**Densities of states at the Fermi level for crystals that contain selenium**

Calculations with LDA in PySCF 2.15.1 gave the densities of states at the Fermi level shown here. The table contains 8 crystals that contain selenium. The crystal structures had been relaxed with PBE+D3(BJ) before these calculations. The mean atomic mass follows directly from the formula of each crystal.

```
crystal    structure  DOS at the Fermi level (states/eV per atom)  mean atomic mass (u)
Re2TeSe3        P3m1                                         0.83                122.82
PtSnSe4         C2/m                                         0.11                104.95
ReSeS         P6_3mc                                         0.72                 99.08
ReWSe2S2       P-6m2                                         0.37                 98.69
ReSnSe2S2       P3m1                                         0.53                 87.83
SnSeS         P6_3mc                                         0.38                 76.58
NbSeS         P6_3mc                                         0.98                 67.98
NbSnSeS3          Pm                                         0.46                 64.46
```

The density of states at the Fermi level ranges from 0.11 states/eV per atom for PtSnSe4 to 0.98 states/eV per atom for NbSeS. The density of states at the Fermi level varies without a clear pattern when the crystals are compared by mean atomic mass. The 4 crystals that contain tin have a mean density of states at the Fermi level of 0.37 states/eV per atom. The other crystals have a mean of 0.72 states/eV per atom. ReSeS and ReWSe2S2 have nearly the same mean atomic mass, at 99.08 u and 98.69 u. Their values of the density of states at the Fermi level differ clearly, at 0.72 states/eV per atom and 0.37 states/eV per atom.